Calculated volume per atom and density of states near the Fermi level of crystals of three elements

The table lists the volume per atom and density of states near the Fermi level of 9 crystals of three elements. All values were calculated with r2SCAN+rVV10 in the unnamed code.

| crystal | volume per atom (Å³) | DOS within 0.2 eV of the Fermi level (states/eV per atom) |
|---|---|---|
| Ni3PtSi4 (Pm) | 12.63 | 0.253 |
| Nb2AlN (P6_3/mmc) | 13.87 | 0.262 |
| MnRh2Sn (Heusler) | 15.12 | 0.293 |
| PtIrSi2 (Pmc2_1) | 14.52 | 0.131 |
| MgSc2N (P6_3/mmc) | 17.72 | 0.927 |
| NbNiGe (P6_3mc) | 14.31 | 0.539 |
| TaWMo (I4mm) | 16.27 | 0.376 |
| PrNi2Si2 (I4/mmm) | 15.43 | 0.731 |
| NiPd2Sn (Heusler) | 14.85 | 0.550 |

The volume per atom is largest for MgSc2N, at 17.72 Å³, and smallest for Ni3PtSi4, at 12.63 Å³. Crystals with a larger volume per atom tend to have a higher density of states near the Fermi level. An exception is MnRh2Sn. Its volume per atom of 15.12 Å³ is larger than the 14.31 Å³ of NbNiGe. Its density of states near the Fermi level of 0.293 states/eV per atom is lower than the 0.539 states/eV per atom of NbNiGe.